## Volume per atom and density for crystals that contain palladium: calculated values

The following table holds calculated values of the volume per atom and density for 14 crystals that contain palladium. The calculations were done with PBE in VASP 6.6.1. No calculation was needed for the mean atomic mass, since it follows from the formula.

\begin{tabular}{lrrrr}
\hline
crystal & structure & volume per atom (Å³) & mean atomic mass (u) & density (g/cm³) \\
\hline
Ga2PdS2 & Cmmm & 18.23 & 62.00 & 5.6 \\
PdGe2 & R-3m & 17.42 & 83.89 & 8.0 \\
PdB3 & P6mm & 9.19 & 34.71 & 6.3 \\
Pd2Os & cubic Laves & 15.32 & 134.36 & 14.6 \\
K2Be3Pd & P-3m1 & 21.71 & 35.28 & 2.7 \\
Cu3AgPd4Pt2Ir2 & P1 & 14.63 & 124.90 & 14.2 \\
Ga2PdS3 & P-4m2 & 18.81 & 57.01 & 5.0 \\
CuPd2F & I4/mmm & 15.52 & 73.85 & 7.9 \\
ZrPd2Se5 & P-3m1 & 23.27 & 87.36 & 6.2 \\
PdRe & WC type & 14.83 & 146.31 & 16.4 \\
Ca2Pd & P6/mmm & 24.94 & 62.19 & 4.1 \\
PdTe3 & Cu3Au type & 25.29 & 122.30 & 8.0 \\
PdBi2 & I4/mmm & 25.71 & 174.79 & 11.3 \\
PdCl4 & Cmmm & 26.05 & 49.64 & 3.2 \\
\hline
\end{tabular}

Where the mean atomic mass is higher, the density is mostly higher too. Against this tendency, Ca2Pd has a higher mean atomic mass than PdB3 (62.19 u against 34.71 u) and still a lower density (4.1 g/cm³ against 6.3 g/cm³).

The atoms of Ca2Pd occupy more room than those of PdB3 (24.94 Å³ against 9.19 Å³ per atom). As density is the mean atomic mass over the volume per atom, this is why Ca2Pd is the less dense crystal even though its atoms are heavier. Of all crystals listed, PdRe has the highest density, at 16.4 g/cm³, and K2Be3Pd the lowest, at 2.7 g/cm³.